# Surface energy and mean nearest-neighbour distance for a set of films with (0001) faces

Calculations with MACE-MPA-0 in MACE provided the surface energy and mean nearest-neighbour distance of the 9 films with (0001) faces in the table.

```
crystal         crystal structure    film  surface energy (J/m²)  mean nearest-neighbour distance (Å)
Fe2Ni(0001)                 P-3m1   7.4 Å                  2.539                                2.367
VSi2(0001)                 P6_422   8.4 Å                  1.930                                2.473
NbSi2(0001)                P6_222   6.6 Å                  1.926                                2.598
Ti(0001)                      hcp  20.9 Å                  1.872                                2.838
InNi3(0001)              P6_3/mmc  10.4 Å                  1.528                                2.544
LiFe6Ge4(0001)               R-3m  19.2 Å                  1.422                                2.494
Rh2O3(0001)                  R-3c   4.7 Å                  0.767                                1.934
ZnSnO3(0001)                  R-3   9.4 Å                  0.480                                2.000
CaMg2Bi2(0001)              P-3m1  15.2 Å                  0.450                                2.967
```

With 2.967 Å, the mean nearest-neighbour distance of CaMg2Bi2(0001) is the largest in the set. With 1.934 Å, that of Rh2O3(0001) is the smallest. The mean nearest-neighbour distance and the surface energy show no systematic relation here.